This table gives the formation energy, volume per atom and net spin moment per atom of 11 crystals that contain indium. The values come from PBE calculations run in VASP 6.6.1.

```json
[
  {"crystal": "Ca4In5Ni19 (Pm)", "formation energy (eV/atom)": -0.168, "volume per atom (Å³)": 14.91, "net moment per atom (μB)": 0.10},
  {"crystal": "Li2InFeO4 (I-4m2)", "formation energy (eV/atom)": -1.619, "volume per atom (Å³)": 10.36, "net moment per atom (μB)": 0.00},
  {"crystal": "InCo3Si6 (R-3m)", "formation energy (eV/atom)": -0.379, "volume per atom (Å³)": 14.30, "net moment per atom (μB)": 0.00},
  {"crystal": "Y2In8Co (P4/mmm)", "formation energy (eV/atom)": -0.317, "volume per atom (Å³)": 23.53, "net moment per atom (μB)": 0.00},
  {"crystal": "MnInNi2 (Pm-3m)", "formation energy (eV/atom)": -0.080, "volume per atom (Å³)": 13.96, "net moment per atom (μB)": 1.03},
  {"crystal": "Ba3Mn4InHg6 (Immm)", "formation energy (eV/atom)": -0.013, "volume per atom (Å³)": 27.09, "net moment per atom (μB)": 1.10},
  {"crystal": "LaIn2Ni3 (P-62m)", "formation energy (eV/atom)": -0.321, "volume per atom (Å³)": 18.36, "net moment per atom (μB)": 0.00},
  {"crystal": "VInSi2S2 (P4mm)", "formation energy (eV/atom)": -0.132, "volume per atom (Å³)": 16.81, "net moment per atom (μB)": 0.11},
  {"crystal": "La4InCo (F-43m)", "formation energy (eV/atom)": -0.258, "volume per atom (Å³)": 29.52, "net moment per atom (μB)": 0.00},
  {"crystal": "In4Co15Ge (P4/mmm)", "formation energy (eV/atom)": 0.186, "volume per atom (Å³)": 12.83, "net moment per atom (μB)": 0.96},
  {"crystal": "Lu12In2Fe3 (I4/mmm)", "formation energy (eV/atom)": -0.208, "volume per atom (Å³)": 24.64, "net moment per atom (μB)": 0.00}
]
```

The largest value of the formation energy is 0.186 eV/atom, for In4Co15Ge. The smallest is -1.619 eV/atom, for Li2InFeO4. The net spin moment per atom mostly rises with the formation energy. Crystals with a higher formation energy usually show a larger net spin moment per atom. In4Co15Ge and MnInNi2 go against this tendency. In4Co15Ge has the higher formation energy of the two (0.186 eV/atom against -0.080 eV/atom). Yet its net spin moment per atom is smaller (0.96 μB against 1.03 μB). Volumes calculated with PBE tend to be slightly larger than measured ones. The densities come out slightly too low as a result.